The table listed the minimum direct gaps of 8 crystals that contain carbon, calculated with vdW-DF-C09 in SIESTA 5.4.2. The geometries used here came from an earlier relaxation with PBE. Mean atomic masses were taken from the composition given by each formula and were not part of the calculated results.

| crystal | mean atomic mass (u) | minimum direct gap (eV) |
|---|---|---|
| SiC (P6_3mc) | 20 | 3.081 |
| Si2SnC3 (P3m1) | 35 | 2.653 |
| SiC (wurtzite) | 20 | 3.890 |
| TiSiC2 (P3m1) | 25 | 1.310 |
| Si2GeC3 (P3m1) | 27 | 3.242 |
| SiC (zinc blende) | 20 | 4.498 |
| SiC (R3m) | 20 | 3.133 |
| Si2PbC3 (P3m1) | 50 | 1.059 |

The table showed a tendency for crystals of higher mean atomic mass to have a smaller minimum direct gap. Compared with SiC (P6_3mc), Si2GeC3 had a higher mean atomic mass, 27 u against 20 u, but a larger minimum direct gap, 3.242 eV against 3.081 eV, contrary to the tendency.